Calculations with VASP 6.6.1 at the r2SCAN level have now been completed for 19 crystals of space group Cm, and the table gives their effective hole mass, mean nearest-neighbour distance, density and minimum direct gap.

```
crystal      hole mass (mₑ)  mean nearest-neighbour distance (Å)  density (g/cm³)  minimum direct gap (eV)
KZrTiBiO6              1.01                                2.010            4.729                      3.4
YScGa4N6               1.41                                1.987            5.365                      3.1
ZrSnPb2O6              0.69                                2.108            8.398                      3.1
B6PN5                  0.33                                1.600            3.362                      2.4
Al3AsP2                0.42                                2.383            2.837                      2.4
Be5HgTe6               0.30                                2.476            5.707                      2.2
Al2GaInP4              0.32                                2.380            3.479                      2.1
Zn6Al3GaO12            1.30                                1.927            5.202                      2.1
ZnPb3Se2S2             0.64                                2.571            5.946                      1.7
AlInSe3                0.85                                2.516            5.120                      1.4
Cd5HgS6                0.30                                2.548            5.168                      1.2
Al6SbAs2P3             0.30                                2.410            3.223                      1.1
Al2Ga3InAs6            0.19                                2.464            4.833                      1.0
Al5InSb5As             0.19                                2.621            4.426                      1.0
In6AsP5                0.16                                2.562            4.859                      0.8
Al2GaInSb4             0.13                                2.682            4.908                      0.7
Cd3Te2S                0.23                                2.669            5.448                      0.7
CaMgMo2N6              1.16                                1.821            4.040                      0.5
Al4In2P5N              0.28                                2.253            3.475                      0.3
```

In general, the mean nearest-neighbour distance is smaller where the effective hole mass is larger, with some exceptions. For ZnPb3Se2S2 and Al4In2P5N, things go the other way: ZnPb3Se2S2 leads in effective hole mass with 0.64 mₑ against 0.28 mₑ, but its mean nearest-neighbour distance is larger, at 2.571 Å compared with 2.253 Å. At 2.682 Å, the mean nearest-neighbour distance of Al2GaInSb4 is the largest in the set, while B6PN5 comes lowest with 1.600 Å.